**Computed mean nearest-neighbour distance and formation energy across crystals that contain gold**

Using VASP 6.6.1 with PBE, the mean nearest-neighbour distance and formation energy were calculated for 13 crystals that contain gold, and the table below gives the values.

\begin{tabular}{lrrr}
\hline
crystal & structure & mean nearest-neighbour distance (Å) & formation energy (eV/atom) \\
\hline
CuAuSn2 & R3 & 2.686 & -0.10 \\
In4AuSb5 & Cm & 2.801 & -0.05 \\
AuSb4 & Ccce & 2.842 & 0.10 \\
In3Au2Pd & R3m & 2.761 & -0.21 \\
Au2BiSbTe4 & Cc & 2.793 & -0.10 \\
AgAu2 & P6\_3/mmc & 2.760 & 0.02 \\
In3Au2Pd2Sn & Pmm2 & 2.813 & -0.32 \\
LuAlAu & half-Heusler & 2.822 & -0.59 \\
InCu2Au & F-43m & 2.758 & -0.01 \\
Mn2NiAuPb2 & R3m & 2.620 & 0.17 \\
AuTe2I & Pmma & 2.910 & -0.15 \\
Sr2GaAuO4 & P4/mmm & 2.258 & -1.70 \\
Cs2TlAuI6 & P4/mmm & 3.193 & -0.87 \\
\hline
\end{tabular}

Judging from these values, mean nearest-neighbour distance and formation energy are not related in any evident manner. Among these crystals, the highest formation energy belongs to Mn2NiAuPb2 (0.17 eV/atom) and the lowest formation energy to Sr2GaAuO4 (-1.70 eV/atom).